The table below gives the band gap and density of 17 crystals that contain cadmium, all calculated with PBE in VASP.

<table>
<tr><th>crystal</th><th>band gap (eV)</th><th>density (g/cm³)</th></tr>
<tr><td>CdNi4HgO8 (I-4m2)</td><td>0.000</td><td>7.02</td></tr>
<tr><td>CdCuSn2O4 (Amm2)</td><td>0.000</td><td>6.19</td></tr>
<tr><td>Cd7Te6Se (R-3m)</td><td>0.000</td><td>6.92</td></tr>
<tr><td>Cd3Pb (R-3m)</td><td>0.000</td><td>8.74</td></tr>
<tr><td>ZnCd2HgSe2S2 (Pm)</td><td>0.157</td><td>5.58</td></tr>
<tr><td>Cd3Te2S (Cm)</td><td>0.247</td><td>5.30</td></tr>
<tr><td>Cd5TeSe4 (I-4m2)</td><td>0.366</td><td>5.38</td></tr>
<tr><td>CdPbTeSe (Pmm2)</td><td>0.492</td><td>5.68</td></tr>
<tr><td>CdP2 (P2_1/c)</td><td>0.499</td><td>4.01</td></tr>
<tr><td>Cd7Se5S2 (R3m)</td><td>0.510</td><td>5.15</td></tr>
<tr><td>Mn2ZnCdS4 (Pm)</td><td>0.543</td><td>3.82</td></tr>
<tr><td>ZnCd3Se3S (R3m)</td><td>0.695</td><td>5.13</td></tr>
<tr><td>MgZnCdO3 (Imm2)</td><td>0.763</td><td>5.04</td></tr>
<tr><td>CrAlCdS4 (Imma)</td><td>1.070</td><td>3.84</td></tr>
<tr><td>La2CdS4 (I-42d)</td><td>1.773</td><td>5.14</td></tr>
<tr><td>MgAl3InCdS8 (R3m)</td><td>1.869</td><td>3.41</td></tr>
<tr><td>Al2CdS4 (spinel)</td><td>2.455</td><td>3.51</td></tr>
</table>

The band gap and the density mostly run opposite: where the band gap is larger, the density tends to be lower. An exception is La2CdS4: its band gap is larger than that of Mn2ZnCdS4 (1.773 eV against 0.543 eV), yet its density is higher (5.14 g/cm³ against 3.82 g/cm³). Of the crystals in the table, Cd3Pb has the highest density, 8.74 g/cm³, and MgAl3InCdS8 the lowest density, 3.41 g/cm³.

With PBE, calculated band gaps usually come out smaller than measured ones. Calculations of this kind do not show whether all of these crystals can be made, and some of them exist only on paper.